The maximum zone-centre phonon frequency without LO shift, minimum optical phonon frequency and Young's modulus of 18 crystals that contain lithium were calculated with PBE, using VASP 6.6.1, and are collected in the table.

| crystal | structure | max. phonon at Γ, no LO shift (cm⁻¹) | min. optical phonon at Γ (cm⁻¹) | Young's modulus (GPa) |
|---|---|---|---|---|
| LiTa2AgO6 | Cmmm | 859.2 | −202.15 | 234.3 |
| Li2TaNbO6 | P4mm | 925.5 | 56.50 | 158.3 |
| LiMgP | Pnma | 442.7 | 114.59 | 95.5 |
| CaLiInF6 | P-31c | 502.5 | 78.47 | 66.9 |
| NaLiS | P6_3/mmc | 430.1 | 100.84 | 53.5 |
| Na3Li2Cl5 | C2/m | 268.4 | −55.22 | 38.0 |
| Li2AgSb | Cmcm | 355.3 | 29.24 | 47.6 |
| LiAg3Br4 | C2/m | 187.0 | 29.27 | 24.1 |
| BaLiBi | P-62m | 234.1 | 41.17 | 39.0 |
| Na3LiCl4 | P-43m | 295.4 | 61.53 | 11.5 |
| LiMgBi | half-Heusler | 354.1 | 116.59 | 39.1 |
| Li2NbAsO6 | R3 | 724.8 | 151.85 | 96.4 |
| LiAgCl2 | P4/mmm | 193.3 | −94.37 | 29.8 |
| LiTaO3 | Cmcm | 860.2 | 78.95 | 59.0 |
| Li3NO4 | Pnma | 1024.7 | 97.63 | 100.8 |
| Li6CdCl8 | Fm-3m | 371.3 | 76.04 | 39.1 |
| LiIn2Ru | Heusler | 327.5 | 139.90 | 108.6 |
| LiGa2Ru | Heusler | 384.1 | 158.91 | 114.9 |

The Young's modulus ranges from 11.5 GPa for Na3LiCl4 to 234.3 GPa for LiTa2AgO6. On the whole, the maximum zone-centre phonon frequency without LO shift is higher where the Young's modulus is higher.

The tendency does not hold for LiGa2Ru and LiTaO3. Although LiGa2Ru has the higher Young's modulus of the two (114.9 GPa, 59.0 GPa), its maximum zone-centre phonon frequency without LO shift of 384.1 cm⁻¹ is lower than the 860.2 cm⁻¹ of LiTaO3. For the 3 crystals that contain tantalum, the mean Young's modulus is 150.5 GPa. The remaining crystals give 60.3 GPa.

A negative frequency in the table stands for an imaginary phonon mode, so the structure is not stable in the form considered.